## Sheets that contain tin, with ionisation energy and electron affinity

For each of 8 sheets that contain tin, ionisation energy and electron affinity are given. These were obtained with HSEsol, run in VASP. The crystal structures had been relaxed with a different method, PBE+D3(BJ), before these calculations.

| crystal | form | ionisation energy (eV) | electron affinity (eV) |
|---|---|---|---|
| SnO2 | parallel, O over a deeper O | 9.6 | 5.844 |
| SnS2 | 3 layers | 7.3 | 5.216 |
| ZrSnS4 | single layer | 7.2 | 6.181 |
| Sn2SeS3 | 3 layers | 7.0 | 5.143 |
| SnSeS | 2 layers | 6.6 | 5.094 |
| SnSe2 | 3 layers | 6.5 | 5.235 |
| GeSn3Se8 | 2 layers | 6.4 | 5.549 |
| GeSnSe4 | 2 layers | 6.3 | 5.608 |

At 9.6 eV, the ionisation energy of SnO2 is the highest in the table. The lowest is that of GeSnSe4, at 6.3 eV. No consistent trend links the electron affinity to the ionisation energy across these crystals. A mean ionisation energy of 6.6 eV is found for the 5 crystals that contain selenium, against 8.0 eV for the rest.